### Volume per atom and density of crystals of space group F-43m that contain silicon

Volume per atom and density were calculated for 8 crystals of space group F-43m that contain silicon with PET-OMat-S in UPET and are collected below.

<table>
<tr><th>crystal</th><th>volume per atom (Å³)</th><th>density (g/cm³)</th></tr>
<tr><td>Fe2NiSi</td><td>11.18</td><td>7.4</td></tr>
<tr><td>VFeCoSi</td><td>11.29</td><td>7.1</td></tr>
<tr><td>MnNiRhSi</td><td>12.54</td><td>8.1</td></tr>
<tr><td>Mg4TiSiO8</td><td>10.28</td><td>3.5</td></tr>
<tr><td>Mg4SiPbO8</td><td>11.12</td><td>4.9</td></tr>
<tr><td>MnFeRhSi</td><td>12.14</td><td>8.3</td></tr>
<tr><td>Mn2NiSi</td><td>11.33</td><td>7.2</td></tr>
<tr><td>MnAlNiSi</td><td>11.34</td><td>6.2</td></tr>
</table>

Crystals with a higher density mostly have a larger volume per atom as well. Counterexample: density of Fe2NiSi is higher than that of MnAlNiSi (7.4 g/cm³, 6.2 g/cm³), yet the volume per atom of Fe2NiSi is smaller (11.18 Å³, 11.34 Å³). Density is the mean atomic mass divided by the volume per atom. With mass in u and volume in Å³, multiplying by 1.6605 gives g/cm³.